### Table of mean nearest-neighbour distance and surface energy for films that contain sodium

The following values of mean nearest-neighbour distance and surface energy for 13 films that contain sodium are calculated, not measured. The calculations used MACE-MPA-0 as implemented in MACE.

| crystal | crystal structure | film | mean nearest-neighbour distance (Å) | surface energy (J/m²) |
|---|---|---|---|---|
| Na2Te(010) | Pnma | 7.2 Å | 3.019 | 0.338 |
| Na3P(0001) | P6_3/mmc | 4.4 Å | 3.004 | 0.341 |
| Na2CdSi(110) | F-43m | 7.4 Å | 2.912 | 0.352 |
| NaBiSe2(001) | Fd-3m | 15.1 Å | 2.910 | 0.223 |
| Na2S(111) | antifluorite | 11.3 Å | 2.823 | 0.311 |
| Na4PdPtAs4(100) | C2/m | 6.8 Å | 2.734 | 0.272 |
| NaInSe2(11-20) | R-3m | 5.9 Å | 2.715 | 0.406 |
| NaBiS2(11-20) | R-3m | 12.0 Å | 2.689 | 0.403 |
| Na2SeO(110) | P4/mmm | 8.2 Å | 2.478 | 0.340 |
| NaLuO2(001) | I4_1/amd | 10.1 Å | 2.215 | 0.892 |
| Na3BiO4(100) | I-42m | 10.5 Å | 2.130 | 0.633 |
| NaLiTi2O4(010) | C2/m | 7.3 Å | 2.002 | 1.010 |
| Na2TaNbO6(11-20) | R-3 | 5.5 Å | 1.969 | 0.698 |

- There is a broad tendency for the mean nearest-neighbour distance to fall as the surface energy rises, with some exceptions.
- The tendency does not hold for Na3P(0001) and Na4PdPtAs4(100). Although Na3P(0001) has a higher surface energy (0.341 J/m², against 0.272 J/m² for Na4PdPtAs4(100)), its mean nearest-neighbour distance of 3.004 Å is larger than the 2.734 Å of Na4PdPtAs4(100).
- Splitting the table, the 5 crystals that contain oxygen give a mean surface energy of 0.715 J/m², while the others give 0.331 J/m².